Calculated distance to the site's neighbours and change in volume per atom for point defects in crystals that contain oxygen

Using UPET at the PET-OMat-S level, we calculated the distance to the site's neighbours and change in volume per atom of 14 point defects in crystals that contain oxygen. The values are listed below.

<table>
<tr><th>crystal</th><th>crystal structure</th><th>defect</th><th>mean distance to neighbours (Å)</th><th>change in volume (%)</th></tr>
<tr><td>ZrCdB2O6</td><td>R-3</td><td>Ge-doped, cell of 40 atoms</td><td>1.77</td><td>2.0</td></tr>
<tr><td>CaV2O5</td><td>Pmmn</td><td>12.5% Nb</td><td>1.81</td><td>1.5</td></tr>
<tr><td>La2AlFeO6</td><td>R-3</td><td>Si-doped, cell of 40 atoms</td><td>1.82</td><td>0.9</td></tr>
<tr><td>TiO2</td><td>C2/m</td><td>12.5% N</td><td>1.87</td><td>1.4</td></tr>
<tr><td>Ta3NbO10</td><td>Cm</td><td>5% N</td><td>1.90</td><td>0.4</td></tr>
<tr><td>CoRh2O4</td><td>spinel</td><td>Ga-doped, cell of 28 atoms</td><td>1.93</td><td>0.0</td></tr>
<tr><td>TaAlPb2O6</td><td>P4/mmm</td><td>Nb-doped, cell of 40 atoms</td><td>2.01</td><td>0.2</td></tr>
<tr><td>Ba2ZrTiO6</td><td>Fm-3m</td><td>Nb-doped, cell of 40 atoms</td><td>2.03</td><td>1.2</td></tr>
<tr><td>Cu2GeO4</td><td>I4_1/amd</td><td>Au-doped, cell of 28 atoms</td><td>2.03</td><td>5.6</td></tr>
<tr><td>Mg3Zn2CdO6</td><td>P3m1</td><td>4.17% N</td><td>2.11</td><td>0.5</td></tr>
<tr><td>Ba2CoWO6</td><td>Fm-3m</td><td>Sb-doped, cell of 40 atoms</td><td>2.22</td><td>3.7</td></tr>
<tr><td>Ti2O3</td><td>R-3c</td><td>Cd-doped, cell of 40 atoms</td><td>2.29</td><td>1.8</td></tr>
<tr><td>TiSi2O6</td><td>C2</td><td>16.7% P</td><td>2.31</td><td>9.3</td></tr>
<tr><td>BaO</td><td>rock salt</td><td>Sr-doped, cell of 32 atoms</td><td>2.71</td><td>−1.2</td></tr>
</table>

In this table there is no clear relation between the distance to the site's neighbours and the change in volume per atom. At the top of the range for distance to the site's neighbours is Sr-doped BaO, with 2.71 Å. At the bottom is Ge-doped ZrCdB2O6, with 1.77 Å. Averaged over the 3 crystals that contain barium, the distance to the site's neighbours is 2.32 Å. The remaining crystals average 1.99 Å.